The table below lists the density, effective electron mass and mean nearest-neighbour distance of 13 crystals that contain arsenic, calculated with optB88-vdW in SIESTA. Note on the mean atomic mass: it follows from the composition and is not an output of the calculations.

| crystal | density (g/cm³) | electron mass (mₑ) | mean atomic mass (u) | mean nearest-neighbour distance (Å) |
|---|---|---|---|---|
| NaSrAs (half-Heusler) | 3.3 | 0.176 | 62 | 3.109 |
| K2CuAs (Cmcm) | 3.3 | 0.317 | 54 | 2.873 |
| Al3Sb2As (I-4m2) | 3.9 | 0.101 | 67 | 2.621 |
| AlIn2AsP2 (P3m1) | 4.2 | 0.047 | 66 | 2.535 |
| AlGa2As3 (P6_3mc) | 4.5 | 0.028 | 65 | 2.498 |
| Al5As3P2 (R3m) | 3.1 | 0.332 | 42 | 2.434 |
| Cd2AsPSe6 (R3) | 5.2 | 0.166 | 80 | 2.425 |
| CdAgAsS3 (Cc) | 4.8 | 0.391 | 65 | 2.424 |
| AgHgAsS3 (Cc) | 5.8 | 0.576 | 80 | 2.421 |
| Al4AsP3 (Amm2) | 2.6 | 0.317 | 34 | 2.411 |
| Ga6AsP5 (Cm) | 4.1 | 0.075 | 54 | 2.407 |
| BAs (wurtzite) | 5.0 | 0.325 | 43 | 2.100 |
| AsF5 (P6_3/mmc) | 3.6 | 0.819 | 28 | 1.741 |

Of the crystals listed, AgHgAsS3 has the highest density (5.8 g/cm³) and Al4AsP3 the lowest (2.6 g/cm³). On the whole, the mean atomic mass tends to rise with the density. The tendency does not hold for BAs and Al3Sb2As. The density is 5.0 g/cm³ for BAs and 3.9 g/cm³ for Al3Sb2As, while the mean atomic mass is 43 u and 67 u respectively, so the mean atomic mass of BAs is lower. The heavier atoms of Al3Sb2As are outweighed by the space they occupy: the volume per atom is 28.329 Å³ for Al3Sb2As and 14.350 Å³ for BAs. This is why Al3Sb2As is less dense than BAs. Whether each of these crystals can be made is not something this type of calculation can establish, and some exist only on paper.